## Overview of maximum atomic spin moment and density of states near the Fermi level in films that contain cobalt

FLEUR MaX-R8.1 calculations at the PBE level provide the maximum atomic spin moment and density of states near the Fermi level listed here for 7 films that contain cobalt. All calculations start from structures relaxed with LDA.

```
crystal          crystal structure                     film  max. spin moment of an atom (μB)  DOS within 0.2 eV of the Fermi level (states/eV per atom)
FeCoNi(100)                      –  12 Å, Co at the surface                             2.111                                                       1.20
Co3Cu2(001)                   Immm                   18.2 Å                             1.761                                                       1.09
Fe2CoNi2Pt(100)                  –  12 Å, Pt at the surface                             2.367                                                       1.06
Co4Cu(001)                    Immm                   18.2 Å                             1.812                                                       0.99
Fe2CoNi(110)                P4/mmm                    8.1 Å                             2.859                                                       0.80
Fe2Co3Pt(110)                    –  12 Å, Pt at the surface                             2.718                                                       0.79
FeCo(110)                        –  12 Å, Fe at the surface                             2.807                                                       0.65
```

In most cases, the crystals whose density of states near the Fermi level is higher have a smaller maximum atomic spin moment. Against the tendency, FeCoNi(100) has a higher density of states near the Fermi level than Co3Cu2(001) (1.20 states/eV per atom against 1.09 states/eV per atom) and still a maximum atomic spin moment that is larger, 2.111 μB against 1.761 μB. The highest density of states near the Fermi level in the table belongs to FeCoNi(100) (1.20 states/eV per atom), the lowest to FeCo(110) (0.65 states/eV per atom).